We calculated the bulk modulus and elastic constant C44 of 10 crystals that contain ruthenium with PET-OMat-S, using UPET 0.3.1. The table shows the results.

| crystal | bulk modulus (GPa) | C44 (GPa) |
|---|---|---|
| AlRhRuMo (P4mm) | 226 | 143.6 |
| NiRuMo6 (Pm-3) | 252 | 82.4 |
| HfPdRuSi2 (I-4m2) | 181 | 73.9 |
| ZrRu (CsCl type) | 180 | 60.9 |
| Ni2IrRuSi8 (P4/mmm) | 153 | 54.0 |
| MnRu3Ge4 (R3) | 147 | 53.9 |
| SrFeRu2O6 (Fm-3m) | 163 | 41.1 |
| Al5NiRu (R3m) | 112 | 31.7 |
| CoRuMo4 (R-3m) | 203 | 29.4 |
| Ru4SiPb3 (R3) | 113 | 20.1 |

As a tendency, the bulk modulus increases with the elastic constant C44, so crystals with a higher elastic constant C44 mostly show a higher bulk modulus. Ni2IrRuSi8 goes against this tendency: its elastic constant C44 is higher than that of CoRuMo4 (54.0 GPa against 29.4 GPa), yet its bulk modulus is lower (153 GPa against 203 GPa).